Minimum direct gaps across crystals that contain hafnium

The table lists the minimum direct gaps of 7 crystals that contain hafnium, calculated with HSE06 in VASP 6.6.1. Geometries were relaxed with PBEsol before the runs reported here. Mean atomic masses come from the chemical formulas, not from the calculations.

```
crystal     structure  mean atomic mass (u)  minimum direct gap (eV)
HfSiO4             P2                    45                      6.4
HfSiO4          F-43m                    45                      6.4
MgHf2ZnO6          R3                    54                      6.4
Sr3ZrHf2O9     P4/mmm                    57                      5.4
Hf2GeO6          C222                    58                      6.1
BaSrZrHfO6   P4_2/mmc                    59                      5.0
Hf2TeN2          Immm                   103                      1.6
```

On the whole, entries whose mean atomic mass is higher show a smaller minimum direct gap. Hf2GeO6 runs against this trend: its mean atomic mass is higher than that of Sr3ZrHf2O9 (58 u against 57 u), yet its minimum direct gap, at 6.1 eV, is larger than the 5.4 eV of Sr3ZrHf2O9.